# Crystals of the CsCl type compared by shear modulus, lattice parameter a and Poisson's ratio

Using UPET 0.3.1 at the PET-OMat-S level, we computed the shear modulus, lattice parameter a and Poisson's ratio of 6 crystals of the CsCl type. The table collects these results. Mind that the mean atomic mass was not calculated in the same sense as the other columns: it is fixed by the chemical formula.

| crystal | shear modulus (GPa) | a (Å) | Poisson's ratio | mean atomic mass (u) |
|---|---|---|---|---|
| InTe | 3.54 | 3.8674 | 0.4507 | 121.21 |
| YAu | 26.44 | 3.6037 | 0.3538 | 142.94 |
| CaPd | 9.88 | 3.5405 | 0.4119 | 73.25 |
| MnHg | 19.84 | 3.3314 | 0.3863 | 127.76 |
| InPt | 26.46 | 3.3187 | 0.4060 | 154.95 |
| TaCu | 25.21 | 3.1145 | 0.4349 | 122.25 |

The shear modulus ranges from 3.54 GPa for InTe to 26.46 GPa for InPt. Crystals with a higher mean atomic mass mostly have a higher shear modulus as well, although this is a tendency rather than a strict rule. A counterexample is found in InTe and CaPd: 121.21 u against 73.25 u in mean atomic mass, so InTe has the higher mean atomic mass, but 3.54 GPa against 9.88 GPa in shear modulus, so its shear modulus is lower. With a mean atomic mass of 121.21 u and 122.25 u, InTe and TaCu are almost alike in this respect. Their shear modulus is not: 3.54 GPa against 25.21 GPa.